### Computed band gap and formation energy across crystals that contain potassium

This table collects 10 crystals that contain potassium. Their band gap and formation energy were calculated with GPAW at the r2SCAN level. Mean atomic masses are taken from the formulas and are not part of the calculated output.

```
crystal,structure,band gap (eV),formation energy (eV/atom),mean atomic mass (u)
RbKNiF6,F-43m,2.5,-2.4687,33
K4Ag2AsP,Amm2,1.5,-0.4773,60
KPbCl3,cubic perovskite,2.4,-1.6362,71
K5NaSb2,P3m1,0.7,-0.5335,58
K2GeBr6,P2_1/c,1.4,-1.3507,70
K5Sr2Bi3,I4/mmm,0.5,-0.7144,100
KScTeS,Pmm2,1.4,-1.5082,61
K3NaCuCl6,R-3m,0.0,-1.7424,38
KPb3,R-3m,0.0,-0.1828,165
K2TeBrF6,Fm-3m,0.0,-2.1293,40
```

Of all entries, RbKNiF6 has the lowest formation energy and KPb3 the highest, at −2.4687 eV/atom and −0.1828 eV/atom respectively. Crystals with a higher formation energy tend to have a higher mean atomic mass as well, though not in every case. The trend does not hold for K5NaSb2 and KPbCl3. K5NaSb2 has a higher formation energy than KPbCl3 (−0.5335 eV/atom and −1.6362 eV/atom). Its mean atomic mass of 58 u is still lower than the 71 u of KPbCl3.